The following table gives calculated density, formation energy and mean nearest-neighbour distance for 9 crystals of space group I4mm. The calculations used rev-vdW-DF2 and were carried out in VASP 6.6.1.

| crystal | density (g/cm³) | formation energy (eV/atom) | mean nearest-neighbour distance (Å) |
|---|---|---|---|
| MnAsO3 | 5.0 | -1.2253 | 1.89 |
| TiCuPbO4 | 7.3 | -1.6929 | 2.03 |
| ZnSnPb2O4 | 7.3 | -1.2654 | 2.19 |
| InCuSi | 6.6 | 0.2661 | 2.66 |
| InAgSi | 7.1 | 0.3000 | 2.87 |
| TiMnPbO4 | 7.0 | -1.9559 | 2.00 |
| InCuSn | 7.8 | 0.0958 | 2.86 |
| CuPb3O4 | 8.1 | -1.0577 | 2.10 |
| LaAl3Pt | 6.8 | -0.8727 | 2.63 |

Sorting by mean nearest-neighbour distance and by formation energy gives broadly similar orders, since crystals with a larger mean nearest-neighbour distance tend to have a higher formation energy. TiCuPbO4 and MnAsO3 go against this tendency. The mean nearest-neighbour distance of TiCuPbO4 (2.03 Å) is larger than that of MnAsO3 (1.89 Å), yet its formation energy (-1.6929 eV/atom) is lower than the formation energy of MnAsO3 (-1.2253 eV/atom). The formation energy spans a range from -1.9559 eV/atom for TiMnPbO4 up to 0.3000 eV/atom for InAgSi.

Whether all of these crystals can be made is not something these calculations show, and a few exist only on paper.